Below are 9 crystals that contain yttrium. For each one, the table shows the mean nearest-neighbour distance, density and formation energy that come out of our MACE-MPA-0 calculations in MACE 0.3.16.

<table>
<tr><th>crystal</th><th>structure</th><th>mean nearest-neighbour distance (Å)</th><th>density (g/cm³)</th><th>formation energy (eV/atom)</th></tr>
<tr><td>YMn6Ge5Sn</td><td>P-6m2</td><td>2.5928</td><td>7.54</td><td>-0.31</td></tr>
<tr><td>YMgTl</td><td>P-62m</td><td>3.0399</td><td>6.81</td><td>-0.35</td></tr>
<tr><td>YGeSn</td><td>Cmcm</td><td>2.9950</td><td>6.45</td><td>-0.56</td></tr>
<tr><td>YMnSi</td><td>P4/nmm</td><td>2.6093</td><td>5.09</td><td>-0.61</td></tr>
<tr><td>Y2Al3N5</td><td>I4/mmm</td><td>1.9910</td><td>4.67</td><td>-1.16</td></tr>
<tr><td>YSc3GaN5</td><td>I4mm</td><td>2.1572</td><td>5.02</td><td>-1.44</td></tr>
<tr><td>YCuO2</td><td>R-3m</td><td>1.9529</td><td>4.81</td><td>-2.50</td></tr>
<tr><td>Y3Al4InO12</td><td>R3</td><td>2.0061</td><td>4.92</td><td>-3.02</td></tr>
<tr><td>LaYSi2O7</td><td>C2</td><td>1.7686</td><td>4.24</td><td>-3.38</td></tr>
</table>

When the mean nearest-neighbour distance goes up, the density mostly goes up with it. One exception shows up with YGeSn and YMn6Ge5Sn: YGeSn has the larger mean nearest-neighbour distance (2.9950 Å against 2.5928 Å), and still its density is lower, 6.45 g/cm³ against 7.54 g/cm³. YMn6Ge5Sn and YMnSi have almost the same mean nearest-neighbour distance, 2.5928 Å and 2.6093 Å, but their density differs clearly: 7.54 g/cm³ against 5.09 g/cm³. The mean nearest-neighbour distance runs from 1.7686 Å for LaYSi2O7 up to 3.0399 Å for YMgTl.